**Computed minimum direct gap and surface energy for films that contain zinc**

Calculated with PBEsol in VASP, the minimum direct gap and surface energy of 11 films that contain zinc are collected in the table below.

\begin{tabular}{lrrrr}
\hline
crystal & crystal structure & film & minimum direct gap (eV) & surface energy (J/m²) \\
\hline
MgZn3HgS5(11-20) & R3m & 3.9 Å & 2.418 & 0.344 \\
LiZnPS4(100) & I-4 & 14.3 Å & 2.701 & 0.313 \\
ZnCdO2(11-20) & R3m & 10.1 Å & 0.675 & 0.725 \\
Mg2ZnCdO4(110) & P4mm & 6.6 Å & 1.900 & 0.682 \\
ZnCdHgSe3(11-20) & P3m1 & 6.3 Å & 1.262 & 0.299 \\
Mg3Zn2CdTe6(10-10) & P31m & 20.1 Å & 1.705 & 0.297 \\
V2Zn2O7(110) & C2/m & 5.0 Å & 2.447 & 0.427 \\
Zn3TeSeS(11-20) & P3m1 & 8.1 Å & 1.867 & 0.303 \\
Mg2Zn3S5(11-20) & R3m & 3.9 Å & 3.099 & 0.452 \\
MgZn2O3(010) & Imm2 & 19.4 Å & 1.522 & 1.073 \\
Zn2CdSe2S(11-20) & P3m1 & 8.1 Å & 1.798 & 0.397 \\
\hline
\end{tabular}

The surface energy gives no clear indication of the minimum direct gap here.